# Table: densities for crystals of space group P-42_1c that contain oxygen

We calculate densities for 6 crystals of space group P-42_1c that contain oxygen with PBEsol, using VASP, and list them below. Mean atomic masses come from the chemical formulas, not from the calculations.

<table>
<tr><th>crystal</th><th>density (g/cm³)</th><th>mean atomic mass (u)</th></tr>
<tr><td>Sc2O3</td><td>3.23</td><td>27.6</td></tr>
<tr><td>Y2O3</td><td>4.27</td><td>45.2</td></tr>
<tr><td>Bi2O3</td><td>9.24</td><td>93.2</td></tr>
<tr><td>TlPO3</td><td>5.92</td><td>56.7</td></tr>
<tr><td>Sb2O3</td><td>6.38</td><td>58.3</td></tr>
<tr><td>In2O3</td><td>6.01</td><td>55.5</td></tr>
</table>

Crystals with a higher density tend to have a higher mean atomic mass as well. Not every pair follows the rule. The density of In2O3 is higher than that of TlPO3, 6.01 g/cm³ against 5.92 g/cm³, yet its mean atomic mass, 55.5 u, is lower than that of TlPO3, 56.7 u. To get the density in g/cm³, divide the mean atomic mass (in u) by the volume per atom (in Å³) and multiply by 1.6605. The highest density belongs to Bi2O3 (9.24 g/cm³), the lowest to Sc2O3 (3.23 g/cm³).